Below you'll find 21 nitrogen vacancies with their maximum shift of a host atom, outward shift of the neighbours and defect formation energy. These are calculated values. The method was PET-OMAD-S, run in UPET 0.3.1.

| crystal | crystal structure | defect | max. shift of a host atom (Å) | mean outward shift of neighbours (Å) | defect formation energy (eV) |
|---|---|---|---|---|---|
| Ge3Sn3N8 | Imm2 | N vacancy (site 3 of 4), cell of 27 atoms | 0.269 | -0.009 | 0.979 |
| TiWN2 | P3m1 | N vacancy (next to 3 Ti and 1 W), cell of 31 atoms | 0.226 | -0.166 | 2.265 |
| InAlN2 | R3m | N vacancy (next to 1 Al and 3 In), cell of 27 atoms | 0.213 | -0.077 | 1.083 |
| CrMoN2 | P3m1 | N vacancy (site 1 of 4), cell of 31 atoms | 0.161 | 0.012 | 1.659 |
| TiTa2Nb2N5 | I4/mmm | N vacancy (next to 1 Nb, 4 Ta and 1 Ti), cell of 49 atoms | 0.132 | -0.110 | 0.951 |
| W3Mo5N8 | Cm | N vacancy (site 5 of 6), cell of 31 atoms | 0.130 | -0.028 | 2.180 |
| YSc5N6 | P-3m1 | N vacancy (site 2 of 3), cell of 35 atoms | 0.121 | 0.118 | 3.480 |
| Hf2Ti3CN4 | R-3m | N vacancy (next to 6 Ti), cell of 39 atoms | 0.088 | 0.085 | 2.854 |
| Hf2Ti2C3N | R-3m | N vacancy, cell of 31 atoms | 0.088 | 0.085 | 3.207 |
| Zr4HfCN4 | R-3m | N vacancy (next to 3 Hf and 3 Zr), cell of 29 atoms | 0.065 | 0.055 | 3.446 |
| YScGaN3 | P3m1 | N vacancy (next to 3 Sc and 3 Y), cell of 23 atoms | 0.065 | 0.045 | 4.293 |
| Lu3In2N5 | C2/m | N vacancy (site 1 of 3), cell of 29 atoms | 0.054 | -0.008 | 1.633 |
| Zr2Hf3N5 | C2/m | N vacancy (next to 3 Hf and 3 Zr), cell of 29 atoms | 0.052 | 0.034 | 3.330 |
| Ti4Al2CN | P-3m1 | N vacancy, cell of 31 atoms | 0.050 | 0.046 | 5.013 |
| ZrHf4N5 | R-3m | N vacancy (site 3 of 3), cell of 29 atoms | 0.050 | 0.038 | 3.252 |
| Nb2CN | P-3m1 | N vacancy (site 2 of 2), cell of 47 atoms | 0.044 | -0.012 | 2.466 |
| Zr2Hf2N3 | R3m | N vacancy (site 3 of 3), cell of 27 atoms | 0.043 | 0.040 | 3.307 |
| Ta3Nb5N8 | Pm | N vacancy (site 3 of 4), cell of 31 atoms | 0.040 | -0.022 | 2.315 |
| Zr2HfN3 | I4/mmm | N vacancy (next to 4 Hf and 2 Zr), cell of 29 atoms | 0.037 | 0.024 | 3.429 |
| WN | WC type | N vacancy, +1% biaxial strain in the (0001) plane, cell of 35 atoms | 0.037 | -0.035 | 0.001 |
| TaNbN2 | Pmma | N vacancy (next to 2 Nb and 4 Ta), cell of 31 atoms | 0.035 | -0.026 | 2.310 |

The largest outward shift of the neighbours belongs to the N vacancy in YSc5N6, with 0.118 Å. The smallest belongs to the N vacancy in TiWN2, with -0.166 Å. Crystals with a larger outward shift of the neighbours mostly have a higher defect formation energy as well. It is a tendency, not a strict rule. Compare the N vacancy in Ge3Sn3N8 with the N vacancy in TiWN2. The N vacancy in Ge3Sn3N8 has the larger outward shift of the neighbours of the two, -0.009 Å against -0.166 Å. Its defect formation energy is still lower, 0.979 eV against 2.265 eV.

The defects are neutral. Their energies are for atoms exchanged with the pure elements.